### Films that contain zinc and their density of states near the Fermi level and work function

Here we look at 17 films that contain zinc. For each one, PBE calculations in VASP 6.6.1 gave the density of states near the Fermi level and work function shown in the table.

| crystal | crystal structure | film | DOS within 0.2 eV of the Fermi level (states/eV per atom) | work function (eV) |
|---|---|---|---|---|
| Zn3Cu(0001) | P6_3/mmc | 6.4 Å | 0.4 | 4.4 |
| ZnCuS2(010) | Pmc2_1 | 19.5 Å | 0.7 | 5.7 |
| ZnCu(110) | CsCl type | 6.3 Å | 0.3 | 4.6 |
| ZnCuS4(001) | P2_1/c | 5.9 Å | 0.3 | 5.4 |
| BaZn2Ga2(100) | P4/nmm | 6.8 Å | 0.7 | 3.2 |
| LaZn(110) | CsCl type | 8.0 Å | 0.9 | 3.1 |
| Ca2ZnSn(010) | Amm2 | 6.5 Å | 0.5 | 3.0 |
| ZnPd2Pt2(100) | – | 8 Å, Zn at the surface | 1.2 | 4.7 |
| Li2Zn3CuN3(110) | – | 10 Å, Cu at the surface | 0.1 | 4.6 |
| ZnRhIrGe(110) | F-43m | 8.6 Å | 0.5 | 5.0 |
| ZnIr2Si2(0001) | P-3m1 | 11.0 Å | 0.3 | 5.1 |
| Li2Zn(11-20) | R3m | 8.5 Å | 0.5 | 2.6 |
| ZnCu2(100) | C2/m | 3.9 Å | 0.3 | 4.0 |
| Mn3Zn3Te4S2(10-10) | – | 11 Å, S at the surface | 0.5 | 5.2 |
| La2ZnAu(110) | P4/mmm | 8.0 Å | 1.1 | 3.1 |
| Li3ZnSn(11-20) | R3m | 9.1 Å | 0.3 | 3.6 |
| Zn2GaNi3(110) | P4/mmm | 5.9 Å | 0.6 | 4.6 |

In this table, work function and density of states near the Fermi level show no clear relation.